### Calculated maximum atomic spin moments of crystals that contain aluminium

For 6 crystals that contain aluminium, the table lists maximum atomic spin moments. These are calculated values, obtained with LDA in CP2K. These calculations start from structures relaxed earlier with PBE. The mean atomic mass follows from the formula alone and needs no calculation of this kind.

```
crystal     structure  max. spin moment of an atom (μB)  mean atomic mass (u)
Mn2AlSb          P2_1                               2.6                 64.65
Mn2Al4NiHg       Pmmm                               2.8                 59.64
TiAlNiCu         P4mm                               0.0                 49.27
MnAl2Ni        P4/mmm                               2.4                 41.90
Al4CdCuO8       F-43m                               0.6                 29.42
Al2FeF9         P-3m1                               4.3                 23.40
```

The maximum atomic spin moment ranges from 0.0 μB for TiAlNiCu up to 4.3 μB for Al2FeF9. The mean atomic mass and the maximum atomic spin moment seem to vary quite independently of each other in these crystals.